The table below lists the density and mean nearest-neighbour distance of 10 crystals that contain indium, calculated at the optB86b-vdW level with VASP. The mean atomic mass column comes from the formula alone and involves no calculation.

\begin{tabular}{lrrrr}
\hline
crystal & structure & density (g/cm³) & mean atomic mass (u) & mean nearest-neighbour distance (Å) \\
\hline
InSn & NiAs type & 6.639 & 117 & 3.0897 \\
InSe & rock salt & 6.346 & 97 & 2.9378 \\
AlIn3 & P4/mmm & 6.340 & 93 & 3.1435 \\
InSe & C2/m & 6.087 & 97 & 2.6993 \\
In4Sb3As & Amm2 & 5.513 & 112 & 2.7583 \\
GaInAs2 & R3m & 5.316 & 84 & 2.5203 \\
In2AsP & R3m & 5.077 & 84 & 2.5904 \\
GaIn2AsP2 & P3m1 & 4.819 & 73 & 2.4827 \\
InS & R3m & 4.608 & 73 & 2.5405 \\
GaInP2 & R3m & 4.414 & 62 & 2.4184 \\
\hline
\end{tabular}

The data suggest that the density is generally higher for crystals with a larger mean nearest-neighbour distance. AlIn3 and InSn are an exception: the mean nearest-neighbour distance of AlIn3 is larger (3.1435 Å against 3.0897 Å), but its density of 6.340 g/cm³ is lower than that of InSn (6.639 g/cm³). AlIn3 shows the largest mean nearest-neighbour distance in the table, at 3.1435 Å, whilst GaInP2 shows the smallest, at 2.4184 Å.